Crystals of space group Imm2 that contain phosphorus and their calculated density and lattice parameter a

Each of the 7 crystals of space group Imm2 that contain phosphorus in the table was calculated with PW91 using SIESTA 5.4.2, and the columns give their density and lattice parameter a.

| crystal | density (g/cm³) | a (Å) |
|---|---|---|
| Ga3AsP2 | 4.3 | 3.97 |
| TaNbP2 | 8.7 | 3.34 |
| Al7As2P3N2 | 3.0 | 3.75 |
| In7As2P3N2 | 5.3 | 4.10 |
| Ga7As2P3N2 | 4.7 | 3.79 |
| In3AsP2 | 4.8 | 4.29 |
| Al3AsP2 | 2.7 | 3.97 |

For these crystals, the lattice parameter a and the density appear to be unrelated. Only one element differs between the members of the series Al3AsP2 2.7 g/cm³, Ga3AsP2 4.3 g/cm³, In3AsP2 4.8 g/cm³, moving down a group, and the density increases throughout. Of the crystals listed, TaNbP2 has the highest density, 8.7 g/cm³, and Al3AsP2 the lowest, 2.7 g/cm³.